We calculate elastic constant C13 and minimum optical phonon frequency for 9 crystals of space group P3m1 with SevenNet-l3i5, running SevenNet, and list the results below.

| crystal | C13 (GPa) | min. optical phonon at Γ (cm⁻¹) |
|---|---|---|
| ZnSnTeSe | 15 | 20.15 |
| Zn2Hg2SeS3 | 37 | 24.36 |
| Zn3TeSeS | 35 | 26.01 |
| MoGeSnC | 69 | 32.90 |
| Nb2GeC | 114 | 44.48 |
| Y2GaN3 | 114 | 47.81 |
| LaY2ScO6 | 97 | 67.56 |
| HfTiTaN3 | 228 | 79.78 |
| Ta2NbCN2 | 182 | 94.01 |

The table shows the elastic constant C13 mostly following the minimum optical phonon frequency: higher minimum optical phonon frequency, higher elastic constant C13. Not every pair follows the pattern. For LaY2ScO6 and Nb2GeC, the minimum optical phonon frequencies are 67.56 cm⁻¹ and 44.48 cm⁻¹, so LaY2ScO6 has the higher minimum optical phonon frequency, yet the elastic constants C13 are 97 GPa and 114 GPa, and the elastic constant C13 of LaY2ScO6 is the lower one.